# Table of effective hole masses for crystals that contain caesium

The following table gives the effective hole masses of 9 crystals that contain caesium. The values are results of PBE calculations carried out in VASP. Structural relaxation preceded these calculations and was done with PBEsol. The column of mean atomic mass derives from the formula alone, not from the calculations.

<table>
<tr><th>crystal</th><th>hole mass (mₑ)</th><th>mean atomic mass (u)</th></tr>
<tr><td>CsRbGe2I6 (P4/mmm)</td><td>0.035</td><td>112.50</td></tr>
<tr><td>Cs2Pb2Br3Cl3 (Pmmm)</td><td>0.165</td><td>102.63</td></tr>
<tr><td>Cs2CdPbBr6 (Fm-3m)</td><td>0.529</td><td>106.49</td></tr>
<tr><td>CsRbScTlCl6 (F-43m)</td><td>0.654</td><td>68.04</td></tr>
<tr><td>Cs3I2Br (Cmmm)</td><td>0.901</td><td>122.07</td></tr>
<tr><td>Cs2BrCl (P4/mmm)</td><td>1.017</td><td>95.29</td></tr>
<tr><td>CsLiTa2O6 (Pmm2)</td><td>1.458</td><td>59.77</td></tr>
<tr><td>CsRbO2 (Imm2)</td><td>1.826</td><td>62.59</td></tr>
<tr><td>CsScCl4 (P4_2/nmc)</td><td>2.027</td><td>53.28</td></tr>
</table>

The effective hole mass and the mean atomic mass broadly run against each other: crystals whose effective hole mass is larger mostly have a lower mean atomic mass. Cs3I2Br and Cs2Pb2Br3Cl3 do not fit the pattern. With 0.901 mₑ, Cs3I2Br has a larger effective hole mass than Cs2Pb2Br3Cl3 with 0.165 mₑ, yet the mean atomic mass of Cs3I2Br (122.07 u) is higher than that of Cs2Pb2Br3Cl3 (102.63 u).

It should be borne in mind that these calculations say nothing about whether every crystal listed can be synthesised. Some are known only on paper.